Below are 14 crystals of space group Imm2 with their density, Young's modulus and maximum zone-centre phonon frequency without LO shift, all computed at the MACE-MPA-0 level using MACE 0.3.16.

```json
[
  {"crystal": "HfTi2NbO8", "density (g/cm³)": 5.8, "Young's modulus (GPa)": 193, "max. phonon at Γ, no LO shift (cm⁻¹)": 675.70},
  {"crystal": "Hf2Ti3C2N3", "density (g/cm³)": 8.8, "Young's modulus (GPa)": 442, "max. phonon at Γ, no LO shift (cm⁻¹)": 614.54},
  {"crystal": "Ti2Mo2CN3", "density (g/cm³)": 7.1, "Young's modulus (GPa)": 328, "max. phonon at Γ, no LO shift (cm⁻¹)": 522.70},
  {"crystal": "GaIn2AsN2", "density (g/cm³)": 6.2, "Young's modulus (GPa)": 89, "max. phonon at Γ, no LO shift (cm⁻¹)": 508.01},
  {"crystal": "GaIn2B2Sb5", "density (g/cm³)": 5.7, "Young's modulus (GPa)": 54, "max. phonon at Γ, no LO shift (cm⁻¹)": 445.13},
  {"crystal": "Al3Ga2AsP4", "density (g/cm³)": 3.3, "Young's modulus (GPa)": 110, "max. phonon at Γ, no LO shift (cm⁻¹)": 434.19},
  {"crystal": "SiGe5Sn4", "density (g/cm³)": 5.2, "Young's modulus (GPa)": 53, "max. phonon at Γ, no LO shift (cm⁻¹)": 308.14},
  {"crystal": "EuAlPtGe2", "density (g/cm³)": 8.5, "Young's modulus (GPa)": 100, "max. phonon at Γ, no LO shift (cm⁻¹)": 300.14},
  {"crystal": "SrZn2Si2", "density (g/cm³)": 4.6, "Young's modulus (GPa)": 62, "max. phonon at Γ, no LO shift (cm⁻¹)": 289.99},
  {"crystal": "Cd5TeSeS3", "density (g/cm³)": 5.0, "Young's modulus (GPa)": 37, "max. phonon at Γ, no LO shift (cm⁻¹)": 253.24},
  {"crystal": "AlCuAg", "density (g/cm³)": 7.5, "Young's modulus (GPa)": 63, "max. phonon at Γ, no LO shift (cm⁻¹)": 230.37},
  {"crystal": "VNiPt", "density (g/cm³)": 12.8, "Young's modulus (GPa)": 273, "max. phonon at Γ, no LO shift (cm⁻¹)": 220.39},
  {"crystal": "NiPtMo", "density (g/cm³)": 13.8, "Young's modulus (GPa)": 320, "max. phonon at Γ, no LO shift (cm⁻¹)": 193.08},
  {"crystal": "BaSrSb", "density (g/cm³)": 4.7, "Young's modulus (GPa)": 39, "max. phonon at Γ, no LO shift (cm⁻¹)": 108.72}
]
```

Broadly, a higher density goes with a higher Young's modulus in this set. Despite a density of 5.7 g/cm³, higher than the 3.3 g/cm³ of Al3Ga2AsP4, GaIn2B2Sb5 has a Young's modulus of 54 GPa, which is lower than the 110 GPa of Al3Ga2AsP4. A further case is AlCuAg against HfTi2NbO8. With 7.5 g/cm³, AlCuAg has the higher density (against 5.8 g/cm³), but its Young's modulus is lower, at 63 GPa compared with 193 GPa. Of all entries, NiPtMo has the highest density, at 13.8 g/cm³, and Al3Ga2AsP4 the lowest, at 3.3 g/cm³.